Listed below are 14 crystals that contain fluorine together with their effective electron mass and bulk modulus. All values were calculated with LDA using VASP.

```
crystal,electron mass (mₑ),bulk modulus (GPa)
KZnF3 (cubic perovskite),0.44,96.70
Cs2NaAlF6 (Fm-3m),0.44,54.91
BaLiTeF (P4/nmm),0.48,43.02
Ba2ScGaO4F2 (I4/mmm),0.50,145.75
MgZnF4 (Cmmm),0.50,123.16
Sr2CaF6 (P-3m1),0.52,93.19
NaInF4 (R-3m),0.53,76.99
NaTlF4 (R-3m),0.55,71.95
BaCaCl2F2 (P4mm),0.56,62.87
CaClF (P4/nmm),0.59,70.95
AgBiF4 (R-3m),0.80,84.10
HfNF (half-Heusler),0.98,247.22
Cs2NaBiF6 (Fm-3m),1.26,46.12
LiBiF4 (R-3m),1.29,58.24
```

Between effective electron mass and bulk modulus, no clear connection can be made out for these crystals. The highest bulk modulus in the table is found for HfNF (247.22 GPa), the lowest for BaLiTeF (43.02 GPa).